The table below lists 13 crystals of three elements with their mean nearest-neighbour distance and maximum zone-centre phonon frequency without LO shift. All of these values come from PBE calculations run in the unnamed plane-wave code.

| crystal | mean nearest-neighbour distance (Å) | max. phonon at Γ, no LO shift (cm⁻¹) |
|---|---|---|
| Si2GeSn (Pm) | 2.45 | 438.0 |
| ScIrSi3 (I4mm) | 2.46 | 443.0 |
| TaWMo2 (Cmm2) | 2.73 | 242.5 |
| GaIn4P5 (I-4m2) | 2.53 | 331.5 |
| VCoSi (half-Heusler) | 2.35 | 357.8 |
| LiInS2 (Pna2_1) | 2.47 | 360.7 |
| Lu2Si2O7 (C2/m) | 1.75 | 1061.0 |
| In4Se3S3 (R32) | 2.66 | 267.7 |
| Ge2Sn3C (P3m1) | 2.45 | 505.5 |
| TiCo2Pd (P4mm) | 2.53 | 240.8 |
| NbSi4C5 (P3m1) | 1.92 | 846.2 |
| TaInO4 (P2/c) | 1.98 | 779.5 |
| CsSnBr3 (cubic perovskite) | 3.20 | 40.2 |

The maximum zone-centre phonon frequency without LO shift spans from 40.2 cm⁻¹ for CsSnBr3 up to 1061.0 cm⁻¹ for Lu2Si2O7. If you sort by maximum zone-centre phonon frequency without LO shift, the mean nearest-neighbour distance tends to drop as you go along. It is a tendency, not a strict rule. One pair that breaks the pattern is ScIrSi3 and VCoSi. The maximum zone-centre phonon frequency without LO shift of ScIrSi3 is 443.0 cm⁻¹ and that of VCoSi is 357.8 cm⁻¹, yet the mean nearest-neighbour distance of ScIrSi3, 2.46 Å, is larger than the 2.35 Å of VCoSi. If we split the table, the 5 crystals that contain silicon average 629.2 cm⁻¹ in maximum zone-centre phonon frequency without LO shift, and the others average 346.1 cm⁻¹.